### Maximum atomic spin moment and band gap across crystals of space group Cmc2_1

These are calculated values, not measured ones: maximum atomic spin moment and band gap for 8 crystals of space group Cmc2_1, computed with r2SCAN using VASP. The crystal structures were relaxed with PBEsol beforehand, and these calculations use those geometries. The mean atomic mass is not a calculated result. It follows directly from the chemical formula.

| crystal | mean atomic mass (u) | max. spin moment of an atom (μB) | band gap (eV) |
|---|---|---|---|
| Li2FeO3 | 19.62 | 3.054 | 0.74 |
| MgCo2O3 | 31.69 | 2.630 | 0.30 |
| MnO | 35.47 | 4.277 | 0.72 |
| CoO | 37.47 | 2.402 | 0.34 |
| MnS | 43.50 | 4.166 | 2.11 |
| TaVO4 | 49.31 | 1.891 | 1.18 |
| MnSe | 66.95 | 4.266 | 2.25 |
| MnTe | 91.27 | 4.264 | 1.86 |

There is a tendency for the band gap to be larger where the mean atomic mass is higher. CoO and Li2FeO3 go against this: the mean atomic mass of CoO is higher (37.47 u against 19.62 u), yet its band gap is smaller (0.34 eV against 0.74 eV). The band gap has no monotonic trend down the group in MnO 0.72 eV, MnS 2.11 eV, MnSe 2.25 eV, MnTe 1.86 eV. Split the table into the 5 crystals that contain oxygen and the others: the mean band gap is 0.66 eV for the first group and 2.07 eV for the second.